Listed here are 9 crystals that contain aluminium together with their effective electron mass, mean nearest-neighbour distance and formation energy, which were obtained from PBEsol calculations in VASP 6.6.1. Unlike the other columns, the mean atomic mass comes from the formula alone, not from the calculations.

```
crystal              electron mass (mₑ)  mean nearest-neighbour distance (Å)  mean atomic mass (u)  formation energy (eV/atom)
AlIn2P3 (Cm)                      0.108                                 2.44                  58.3                     -0.3066
AlGaSe3 (Cm)                      0.169                                 2.44                  66.7                     -0.6185
Al3In2N5 (R3m)                    0.165                                 1.93                  38.1                     -0.8019
ScAlInN3 (C2/c)                   0.619                                 2.12                  38.1                     -0.9821
Sc2Al4GaBN8 (I-4m2)               0.585                                 1.84                  24.4                     -1.1792
Al5GaN6 (C2/m)                    0.436                                 2.02                  24.1                     -1.1967
AlAuF4 (Cmmm)                     0.785                                 1.91                  50.0                     -2.3251
La3AlO6 (Cmc2_1)                  0.990                                 2.06                  54.0                     -3.4506
LuAlO3 (R3c)                      0.380                                 1.93                  50.0                     -3.4693
```

There is a general tendency for the formation energy to be lower where the effective electron mass is larger. This does not hold for ScAlInN3 compared with LuAlO3. With a larger effective electron mass, 0.619 mₑ versus 0.380 mₑ, ScAlInN3 nonetheless has a higher formation energy, -0.9821 eV/atom versus -3.4693 eV/atom.